Computed mean nearest-neighbour distance and band gap across crystals that contain yttrium

Below are 14 crystals that contain yttrium with their mean nearest-neighbour distance and band gap, as calculated using the unnamed code with PBE.

| crystal | structure | mean nearest-neighbour distance (Å) | band gap (eV) |
|---|---|---|---|
| YHO2 | Pmn2_1 | 1.4871 | 4.827 |
| LaY3O6 | Pm | 2.2797 | 3.996 |
| YScNb2O8 | P2 | 1.9635 | 3.560 |
| Y2Al3BN6 | P3m1 | 1.8919 | 1.956 |
| Y4N3F3 | P2/m | 2.2576 | 0.905 |
| Y2Sc3Al3N8 | Pmm2 | 2.1627 | 0.553 |
| YSc2Al2N5 | R3m | 2.1891 | 0.375 |
| YIn2BN4 | I4/mmm | 1.8770 | 0.295 |
| Y3ScRh4 | Im-3m | 2.9319 | 0.000 |
| YGaIn2Sb4 | Pmm2 | 3.0076 | 0.000 |
| YP | rock salt | 2.8354 | 0.000 |
| YGa5Co | P4/mmm | 2.6228 | 0.000 |
| CaY6Au | P-6m2 | 3.4296 | 0.000 |
| YCuAs2 | P4/nmm | 2.6854 | 0.000 |

Similar mean nearest-neighbour distance does not guarantee similar band gap: LaY3O6 (2.2797 Å, 3.996 eV) and Y4N3F3 (2.2576 Å, 0.905 eV) are a case in point. As a general tendency, a larger mean nearest-neighbour distance goes with a smaller band gap in this table. Compare LaY3O6 with YIn2BN4. The mean nearest-neighbour distance of LaY3O6 is larger (2.2797 Å against 1.8770 Å), yet its band gap (3.996 eV) is larger than that of YIn2BN4 (0.295 eV). Averaged over the 3 crystals that contain oxygen, the band gap is 4.128 eV, against 0.371 eV for the rest.